**Computed effective electron mass and density of crystals of space group R3**

The table below lists the effective electron mass and density of 10 crystals of space group R3, all calculated with PBE in VASP.

| crystal | electron mass (mₑ) | density (g/cm³) |
|---|---|---|
| HfNi2SnO6 | 2.32 | 7.383 |
| LuY2ScO6 | 0.66 | 6.008 |
| AlGa2InS6 | 0.09 | 4.043 |
| LaTaPb2O6 | 1.34 | 8.527 |
| Na3PH6O7 | 0.48 | 2.268 |
| Sc3Al2Ga2InO12 | 0.43 | 4.940 |
| KNaP2O6 | 0.50 | 3.181 |
| La2LuAlO6 | 0.62 | 6.741 |
| YScAlBiO6 | 1.44 | 6.067 |
| CaSc2SnO6 | 0.58 | 4.466 |

In this set, the effective electron mass was largest for HfNi2SnO6, with 2.32 mₑ, and smallest for AlGa2InS6, with 0.09 mₑ. The density and the effective electron mass mostly rose together: crystals with a higher density generally showed a larger effective electron mass. Against this tendency, AlGa2InS6 had a higher density than Na3PH6O7 (4.043 g/cm³ against 2.268 g/cm³) but an effective electron mass that was smaller (0.09 mₑ against 0.48 mₑ).

We expected PBE to overestimate the volumes slightly, and therefore to give densities slightly below measured values.